# Change in volume per atom, distance to the site's neighbours and gap between filled and empty levels for a set of point defects in crystals that contain tin

Listed here are the change in volume per atom, distance to the site's neighbours and gap between filled and empty levels of 13 point defects in crystals that contain tin. All values were obtained from HSE06 calculations run in the unnamed code.

| crystal | crystal structure | defect | change in volume (%) | mean distance to neighbours (Å) | gap between filled and empty levels (eV) |
|---|---|---|---|---|---|
| Cd2SnO4 | Pbam | Ag-doped, cell of 28 atoms | 0.181 | 2.364 | 1.709 |
| Cu2ZnSnS4 | I-42m | 20% Hf | 0.096 | 2.409 | 1.513 |
| ZnSnP2 | I-42d | Mo-doped, cell of 40 atoms | -0.867 | 2.376 | 1.401 |
| CdSiSnO5 | C2/c | Ga-doped, cell of 32 atoms | 1.755 | 1.829 | 1.388 |
| Cu2ZnSnSe4 | I-42m | Hf-doped, cell of 40 atoms | 0.129 | 2.535 | 0.985 |
| ZnCuAgSnSe4 | I-4 | Ge-doped, cell of 32 atoms | -1.359 | 2.406 | 0.930 |
| Sr2SnO4 | Cmce | Ga-doped, cell of 28 atoms | -1.711 | 1.986 | 0.563 |
| SnS2 | Fd-3m | I-doped, cell of 48 atoms | 1.335 | 3.009 | 0.000 |
| Sn3PbTe4 | Cmmm | As-doped, cell of 32 atoms | -2.220 | 2.972 | 0.000 |
| Zn2Sn2Sb3As | C2 | In-doped, cell of 32 atoms | -0.215 | 2.770 | 0.000 |
| CdSnP2 | I-42d | Ag-doped, cell of 32 atoms | -0.746 | 2.504 | 0.000 |
| Cd2Sn2Sb3P | C2 | 8.33% Bi | 1.704 | 2.971 | 0.000 |
| ZnAg2SnS4 | I-42m | Br-doped, cell of 32 atoms | 2.047 | 2.805 | 0.000 |

A pair with nearly identical distance to the site's neighbours is Hf-doped Cu2ZnSnSe4 and Ag-doped CdSnP2, at 2.535 Å and 2.504 Å. Their values of gap between filled and empty levels, 0.985 eV and 0.000 eV, are quite different. Where a crystal has a larger distance to the site's neighbours than another, its gap between filled and empty levels is in most cases smaller. A counterexample is given by Cu2ZnSnS4 with 20% Hf and Ga-doped Sr2SnO4. Although Cu2ZnSnS4 with 20% Hf has the larger distance to the site's neighbours (2.409 Å against 1.986 Å), a larger gap between filled and empty levels is obtained for it (1.513 eV against 0.563 eV). This is also observed for Ag-doped Cd2SnO4 and Ga-doped CdSiSnO5. Here, Ag-doped Cd2SnO4 is found to have the larger distance to the site's neighbours of the two (2.364 Å, against 1.829 Å for Ga-doped CdSiSnO5), but a gap between filled and empty levels of 1.709 eV, which is larger than the 1.388 eV of Ga-doped CdSiSnO5.